The values of maximum atomic spin moments shown here for 13 crystals of space group C2/c come from PBE+U calculations carried out in VASP. Unlike the other columns, the mean atomic mass comes straight from the formula rather than from the calculations.

\begin{tabular}{lrr}
\hline
crystal & mean atomic mass (u) & max. spin moment of an atom (μB) \\
\hline
GdPd4As6 & 93.86 & 6.92 \\
Cs2Rb2Co2O5 & 57.69 & 2.88 \\
Ba3MgCrO6 & 53.12 & 2.09 \\
CaTaFeO5 & 44.61 & 4.21 \\
SrInNiF7 & 39.41 & 1.84 \\
VRu2O6 & 38.79 & 1.52 \\
Nb2Co2O7 & 37.79 & 2.68 \\
MnAgBO3 & 36.94 & 4.61 \\
SrCo4O7 & 36.28 & 2.88 \\
KVCuO3 & 33.60 & 1.06 \\
NaCrGe2O6 & 31.62 & 2.93 \\
V2PO5 & 26.61 & 2.45 \\
CaMnSiO5 & 25.39 & 3.08 \\
\hline
\end{tabular}

Across these crystals, the mean atomic mass and the maximum atomic spin moment do not appear to be related in any obvious way. Of all the entries, GdPd4As6 comes out with the largest maximum atomic spin moment (6.92 μB) and KVCuO3 with the smallest maximum atomic spin moment (1.06 μB).

Whether all of these crystals can be made is not something these calculations show. Some of them have only ever been modelled.